Below you will find 13 crystals of space group P2_1/c that contain oxygen. Their band gaps were computed with PBE in VASP 6.6.1. Before running these calculations, we relaxed all structures with PBEsol. We list the mean atomic mass for reference. It is obtained from the formula alone.

| crystal | band gap (eV) | mean atomic mass (u) |
|---|---|---|
| TaIrO4 | 0.29 | 72.86 |
| Sr2ZnWO6 | 2.97 | 52.05 |
| LiNbO3 | 3.41 | 29.57 |
| ZrHfO4 | 3.77 | 55.62 |
| HfSnO4 | 2.66 | 60.20 |
| ZrTiPb2O6 | 1.34 | 64.95 |
| TaRuO4 | 0.00 | 57.67 |
| La2YScO6 | 4.21 | 50.77 |
| Na2Be2O3 | 4.44 | 16.00 |
| Pb2O3 | 1.14 | 92.48 |
| HfTiPb2O6 | 1.36 | 73.68 |
| La2ScInO6 | 4.28 | 53.36 |
| TiO2 | 2.26 | 26.62 |

Among these crystals, Na2Be2O3 has the largest band gap (4.44 eV) and TaRuO4 the smallest (0.00 eV). On the whole, a higher mean atomic mass goes with a smaller band gap in this table. Expect some exceptions.

The tendency does not hold for ZrHfO4 and TiO2. The mean atomic mass of ZrHfO4 is 55.62 u and that of TiO2 is 26.62 u, but the band gap of ZrHfO4 (3.77 eV) is larger than that of TiO2 (2.26 eV). HfTiPb2O6 is also an exception when compared with TaRuO4. Its mean atomic mass is higher, 73.68 u compared with 57.67 u, while its band gap is larger, 1.36 eV compared with 0.00 eV. The mean band gap is 1.28 eV for the 3 crystals that contain lead and 2.83 eV for all others.